Included here are 9 crystals with the hcp structure, each with its density of states near the Fermi level and lattice parameter a. The calculations were carried out in SIESTA at the vdW-DF-C09 level.

| crystal | DOS within 0.2 eV of the Fermi level (states/eV per atom) | a (Å) |
|---|---|---|
| Y | 1.9 | 3.579 |
| Ir | 1.2 | 2.729 |
| Ti | 1.0 | 2.903 |
| Re | 0.8 | 2.755 |
| Al | 0.4 | 2.825 |
| Tl | 0.4 | 3.526 |
| Mg | 0.4 | 3.171 |
| Ag | 0.3 | 2.876 |
| Cd | 0.3 | 2.987 |

Across the set, lattice parameter a ranges from 2.729 Å for Ir to 3.579 Å for Y. There is no discernible trend connecting density of states near the Fermi level with lattice parameter a in this set.